Calculations with PBEsol in CP2K give the band gaps of 7 crystals of two elements, collected in the table below. Structural relaxation was done beforehand, with PBE. The column for mean atomic mass is the exception here: it is read off the formula, not computed.

| crystal | structure | band gap (eV) | mean atomic mass (u) |
|---|---|---|---|
| Cs2Se3 | Cmc2_1 | 0.67 | 100.55 |
| NiF2 | rutile | 1.18 | 32.23 |
| NbTe4 | P4/mcc | 0.00 | 120.66 |
| Pt3W | I4/mmm | 0.00 | 192.27 |
| SiO2 | rutile | 4.61 | 20.03 |
| TeSe | C2 | 0.37 | 103.29 |
| Nb5C6 | P6_3/mcm | 0.00 | 48.78 |

Where the mean atomic mass is higher, the band gap is mostly smaller. Not every pair fits. With a mean atomic mass of 103.29 u, TeSe is ahead of Nb5C6 at 48.78 u, but its band gap of 0.37 eV is larger than the 0.00 eV of Nb5C6.

One known tendency of PBEsol is to give band gaps smaller than measured.